## Elastic constant C13, elastic constant C11, density and elastic constant C44 in a set of crystals that contain germanium

We list 12 crystals that contain germanium in the table below. Each row shows the elastic constant C13, elastic constant C11, density and elastic constant C44 of one crystal. These values were computed with PET-OMat-S in UPET.

\begin{tabular}{lrrrr}
\hline
crystal & C13 (GPa) & C11 (GPa) & density (g/cm³) & C44 (GPa) \\
\hline
W3MoSi4Ge4 (I4mm) & 90.75 & 400 & 10.01 & 142.9 \\
La2NiGeO6 (P4/mmm) & 102.41 & 307 & 7.06 & 59.7 \\
Zr4Hf2Ni3Pt3Ge6 (P-4m2) & 97.92 & 219 & 9.63 & 72.7 \\
GeSn (P3m1) & 20.68 & 74 & 5.26 & 22.0 \\
Mn2CoRuGe2 (P-6m2) & 69.17 & 252 & 8.68 & 15.5 \\
Si3Ge3P8 (P-6) & 41.19 & 86 & 2.84 & 28.6 \\
CoNi2Si3Ge3 (I-4m2) & 113.36 & 182 & 6.20 & 37.5 \\
Si4Ge3SnC8 (R3m) & 52.63 & 391 & 4.78 & 127.1 \\
CaCoNiGe2 (I-4m2) & 76.11 & 138 & 6.08 & 54.2 \\
GeO2 (P4\_2/mnm) & 146.09 & 192 & 5.93 & 135.1 \\
VGeO4 (I4\_1md) & 156.82 & 447 & 5.19 & 124.8 \\
Ir4Si3Ge (R3) & 172.81 & 334 & 13.76 & 70.2 \\
\hline
\end{tabular}

In most cases, the crystal with the higher elastic constant C44 also has the higher elastic constant C11. CaCoNiGe2 and Mn2CoRuGe2 form an exception. CaCoNiGe2 has the higher elastic constant C44 of the two, with 54.2 GPa against 15.5 GPa. Its elastic constant C11, however, is lower, with 138 GPa against 252 GPa. The 3 crystals that contain cobalt have a mean elastic constant C44 of 35.7 GPa. The remaining crystals have a mean of 87.0 GPa.